**Table of calculated elastic constant C44 and effective electron mass: crystals of space group P-3m1**

We calculate the elastic constant C44 and effective electron mass of 13 crystals of space group P-3m1 with PBE+D3(BJ), using VASP 6.6.1, and collect the values in the table below.

```
crystal	C44 (GPa)	electron mass (mₑ)
GaInSe2	8.9	0.1
GaInS2	9.8	0.2
Sb2S3	11.5	0.2
Sn3PbI8	7.0	0.3
CdH2O2	18.2	0.3
SnPb3I8	7.0	0.3
Hf2Se3S	13.3	0.4
Sc2Zn2S5	18.6	0.4
PtSnS4	16.8	0.4
PtSn2S6	14.4	0.4
ZrSnS4	11.4	0.5
Li2MgO2	102.5	0.5
Mo2Se3S	21.9	0.6
```

Where the effective electron mass is larger, the elastic constant C44 is mostly higher too. Counter to this tendency, the elastic constant C44 of ZrSnS4 (11.4 GPa) is lower than that of CdH2O2 (18.2 GPa), even though the effective electron mass of ZrSnS4 is larger (0.5 mₑ vs 0.3 mₑ).